The table below lists the calculated substitution energy, maximum gap near the Fermi level and change in volume per atom of 11 point defects in crystals that contain oxygen, obtained with PBEsol in the unnamed code.

```json
[
  {"crystal": "LaFeBi2O6", "crystal structure": "R3", "defect": "Ge-doped, cell of 30 atoms", "substitution energy (eV)": 0.178, "max. gap near the Fermi level (eV)": 0.7, "change in volume (%)": -3.6},
  {"crystal": "Sc3Zn2InO8", "crystal structure": "Cm", "defect": "Ti-doped, cell of 28 atoms", "substitution energy (eV)": 1.376, "max. gap near the Fermi level (eV)": 2.3, "change in volume (%)": -1.1},
  {"crystal": "Ga3InCu4O8", "crystal structure": "P2/m", "defect": "Si-doped, cell of 32 atoms", "substitution energy (eV)": -0.352, "max. gap near the Fermi level (eV)": 0.5, "change in volume (%)": -0.3},
  {"crystal": "Sr2CrClO4", "crystal structure": "Pbcm", "defect": "Br-doped, cell of 32 atoms", "substitution energy (eV)": 0.395, "max. gap near the Fermi level (eV)": 2.2, "change in volume (%)": 0.0},
  {"crystal": "HfO2", "crystal structure": "Pca2_1", "defect": "F-doped, cell of 24 atoms", "substitution energy (eV)": 2.236, "max. gap near the Fermi level (eV)": 4.3, "change in volume (%)": 1.0},
  {"crystal": "SrSiO3", "crystal structure": "cubic perovskite", "defect": "Ba-doped, cell of 40 atoms", "substitution energy (eV)": 1.243, "max. gap near the Fermi level (eV)": 2.8, "change in volume (%)": 1.3},
  {"crystal": "HfGeO4", "crystal structure": "I4_1/a", "defect": "F-doped, cell of 24 atoms", "substitution energy (eV)": 1.465, "max. gap near the Fermi level (eV)": 3.0, "change in volume (%)": 2.5},
  {"crystal": "LaSc2RuO6", "crystal structure": "R3", "defect": "P-doped, cell of 40 atoms", "substitution energy (eV)": 4.197, "max. gap near the Fermi level (eV)": 0.9, "change in volume (%)": 3.4},
  {"crystal": "Ba2LaTaO6", "crystal structure": "R-3", "defect": "Se-doped, cell of 30 atoms", "substitution energy (eV)": 3.453, "max. gap near the Fermi level (eV)": 2.5, "change in volume (%)": 4.3},
  {"crystal": "ZnMoO4", "crystal structure": "P2/c", "defect": "Hg-doped, cell of 24 atoms", "substitution energy (eV)": 2.801, "max. gap near the Fermi level (eV)": 1.9, "change in volume (%)": 4.9},
  {"crystal": "GeO2", "crystal structure": "Pbcn", "defect": "Bi-doped, cell of 24 atoms", "substitution energy (eV)": 3.845, "max. gap near the Fermi level (eV)": 0.9, "change in volume (%)": 7.4}
]
```

The highest substitution energy in the table belongs to P-doped LaSc2RuO6 (4.197 eV), and the lowest to Si-doped Ga3InCu4O8 (-0.352 eV). Looking down the table, the crystals with a higher substitution energy mostly show a larger change in volume per atom as well. Not every crystal follows this pattern. Compare Ti-doped Sc3Zn2InO8 and Br-doped Sr2CrClO4, whose substitution energy values are 1.376 eV and 0.395 eV, respectively. Although the substitution energy of Ti-doped Sc3Zn2InO8 is higher, its change in volume per atom (-1.1 %) is smaller than that of Br-doped Sr2CrClO4 (0.0 %).

All defects considered here are neutral. Their energies are for atoms exchanged with the pure elements.